The values of mean nearest-neighbour distance, band gap and density below were calculated, not measured. They cover 16 crystals of space group P4mm that contain oxygen and were obtained with PBEsol in Quantum ESPRESSO.

| crystal | mean nearest-neighbour distance (Å) | band gap (eV) | density (g/cm³) |
|---|---|---|---|
| BaZrTiSnO6 | 2.072 | 1.26 | 5.963 |
| W3MoO12 | 1.824 | 0.18 | 6.252 |
| ReMoO6 | 1.836 | 0.00 | 5.858 |
| KTiO3 | 2.012 | 0.00 | 3.057 |
| WSO6 | 1.600 | 1.45 | 5.411 |
| BaSrTi2O6 | 2.078 | 1.84 | 5.642 |
| CoSbO3 | 1.930 | 0.00 | 6.963 |
| LiTiO3 | 1.913 | 0.00 | 2.982 |
| SrNbNO2 | 2.055 | 1.09 | 5.547 |
| BaSrPb2O6 | 2.248 | 0.00 | 7.857 |
| PbTiO3 | 1.991 | 1.69 | 7.926 |
| TiGeO3 | 1.901 | 1.56 | 4.547 |
| ScBiO3 | 2.053 | 1.29 | 7.071 |
| CsNbO3 | 2.104 | 1.63 | 5.170 |
| CaNb2PbO6 | 2.122 | 0.00 | 6.760 |
| NaTiO3 | 1.959 | 0.00 | 3.024 |

No clear pattern links the density to the band gap in this set. BaZrTiSnO6 and ReMoO6 have nearly the same density, 5.963 g/cm³ and 5.858 g/cm³. Their band gap differs clearly: 1.26 eV against 0.00 eV.